Computed Young's modulus, Poisson's ratio, bulk modulus and volume per atom for crystals that contain tungsten

This table covers 13 crystals that contain tungsten. It shows the Young's modulus, Poisson's ratio, bulk modulus and volume per atom of each. The values were computed with PET-OMat-S, using UPET.

```
crystal     structure  Young's modulus (GPa)  Poisson's ratio  bulk modulus (GPa)  volume per atom (Å³)
Ta2W4CN5         P3m1                  544.7           0.2433                 354                 10.54
WMo5N6           C2/m                  536.7           0.2428                 348                 10.07
HfWMo2N4         P2/m                  479.0           0.2481                 317                 10.53
NbW3Si8          Immm                  366.1           0.2016                 204                 13.95
WMoSi2Ge2        Cmm2                  331.3           0.1975                 183                 14.49
WMoSi2Ge2        Amm2                  329.0           0.1971                 181                 14.48
WMoC              R3m                  289.7           0.3284                 281                 12.49
Ta3Co7W3          R3m                  281.9           0.2997                 234                 13.22
HfTi2WSi4          Pm                  239.8           0.2566                 164                 15.24
Ti2W5            C2/m                  205.7           0.3457                 222                 16.17
HfVW2Si4         Pmm2                  170.5           0.3386                 176                 15.33
MnFeW2         P4/mmm                  156.8           0.3880                 233                 13.56
WGe3Pb3O12         R3                   25.4           0.3412                  27                 18.12
```

Of all crystals here, MnFeW2 has the highest Poisson's ratio. Its value is 0.3880. The lowest Poisson's ratio is that of WMoSi2Ge2 (Amm2), at 0.1971. The Poisson's ratio mostly falls as the Young's modulus grows. A few crystals may break this pattern. Compare Ta2W4CN5 with WMoSi2Ge2 (Amm2). The Young's modulus is higher for Ta2W4CN5, at 544.7 GPa against 329.0 GPa. The Poisson's ratio of Ta2W4CN5, 0.2433, is nevertheless higher than that of WMoSi2Ge2 (Amm2), 0.1971. WMo5N6 and WMoSi2Ge2 (Cmm2) likewise go against the tendency. The Young's modulus of WMo5N6 (536.7 GPa) is higher than that of WMoSi2Ge2 (Cmm2) (331.3 GPa). Even so, the Poisson's ratio of WMo5N6 (0.2428) is higher than that of WMoSi2Ge2 (Cmm2) (0.1975). Among the crystals here, 5 contain silicon. For these, the Poisson's ratio averages 0.2383. For all others it averages 0.3046.

Some of these crystals exist only on paper. Whether all of them can be made is not shown by such calculations.